# Table of elastic constant C33, minimum direct gap, Young's modulus and elastic constant C13 for crystals that contain phosphorus

The table covers 13 crystals that contain phosphorus. Its columns give the elastic constant C33, minimum direct gap, Young's modulus and elastic constant C13. Every value comes from a calculation with LDA in CP2K.

```
crystal    structure  C33 (GPa)  minimum direct gap (eV)  Young's modulus (GPa)  C13 (GPa)
Al2PN          P-4m2        153                    1.677                  173.1     100.75
Al4AsP3        I-42m        128                    1.439                  120.6      63.43
Ga4SbAsP2      P-42m        120                    0.248                  115.2      52.89
Al2AsP           R3m        161                    2.219                  115.9      41.43
Al3BP2N2       P-4m2        221                    0.393                  247.1     113.67
MgSiP2         I-42d         86                    1.288                   92.8      66.23
Al2AsP         P-4m2        122                    1.399                  116.1      60.47
Ga7AsP6          R3m        180                    1.244                  136.0      41.08
AsPTe2Se         R3m         47                    0.423                   69.6      24.80
AlIn2Sb2P      I-4m2         83                    0.250                   74.1      43.09
AlIn2P3         P3m1        145                    1.133                   97.5      42.83
AlGa3P4        P-4m2        140                    1.486                  135.7      64.37
Al2GaAs2P      I-4m2        119                    1.365                  115.5      57.73
```

Where the elastic constant C33 is higher, the Young's modulus is mostly higher too. Al2AsP (R3m) and AlGa3P4 break the tendency. With 161 GPa, the elastic constant C33 of Al2AsP (R3m) is higher than the 140 GPa of AlGa3P4. Its Young's modulus, 115.9 GPa, is lower than the 135.7 GPa of AlGa3P4. The Young's modulus ranges from 69.6 GPa for AsPTe2Se to 247.1 GPa for Al3BP2N2.